# Calculated mean nearest-neighbour distance and band gap for crystals of space group P2_1

Computed values of the mean nearest-neighbour distance and band gap are given for 6 crystals of space group P2_1. We used PBE+D3(BJ) within VASP. The calculations do not produce the mean atomic mass. We obtain it from the formula of each crystal.

```
crystal    mean nearest-neighbour distance (Å)  mean atomic mass (u)  band gap (eV)
AsP                                      2.368                    53            0.0
CuH4C5SN3                                1.234                    14            1.3
SbAsSeSI2                                2.639                    94            1.3
Sb3AsO6                                  1.930                    54            2.9
Li2H2SeO5                                1.514                    17            4.1
Li2H2SO5                                 1.421                    13            5.9
```

In most cases, the crystals with a higher mean atomic mass also have a larger mean nearest-neighbour distance. CuH4C5SN3 and Li2H2SO5 form an exception. CuH4C5SN3 leads in mean atomic mass, with 14 u against 13 u. Its mean nearest-neighbour distance is smaller nonetheless, with 1.234 Å against 1.421 Å. At 2.639 Å, SbAsSeSI2 shows the largest mean nearest-neighbour distance of the set. CuH4C5SN3 shows the smallest, with 1.234 Å. Such calculations leave open whether each of these crystals can be made. Some are so far known only on paper.